The table lists the volume per atom and density of 8 crystals of space group P4/mbm, calculated with PBE in VASP. Mean atomic mass comes from the formula, not from the calculations.

| crystal | volume per atom (Å³) | density (g/cm³) | mean atomic mass (u) |
|---|---|---|---|
| Sb2Se3 | 24.76 | 6.44 | 96.1 |
| Ge | 20.99 | 5.75 | 72.6 |
| Zr2Cl | 26.33 | 4.58 | 72.6 |
| P | 15.77 | 3.26 | 31.0 |
| Si3B2 | 11.48 | 3.06 | 21.2 |
| Ca2P3 | 21.91 | 2.62 | 34.6 |
| K3C2 | 29.69 | 1.58 | 28.3 |
| LiAlH3 | 9.77 | 1.26 | 7.4 |

The density is highest for Sb2Se3, at 6.44 g/cm³, and lowest for LiAlH3, at 1.26 g/cm³. Crystals with a higher density mostly have a higher mean atomic mass as well. The trend fails for P against Ca2P3. With the higher density (3.26 g/cm³ against 2.62 g/cm³), P has the lower mean atomic mass (31.0 u against 34.6 u). Ca2P3 is less dense than P although its atoms are heavier, because they take up more room: 21.91 Å³ per atom against 15.77 Å³.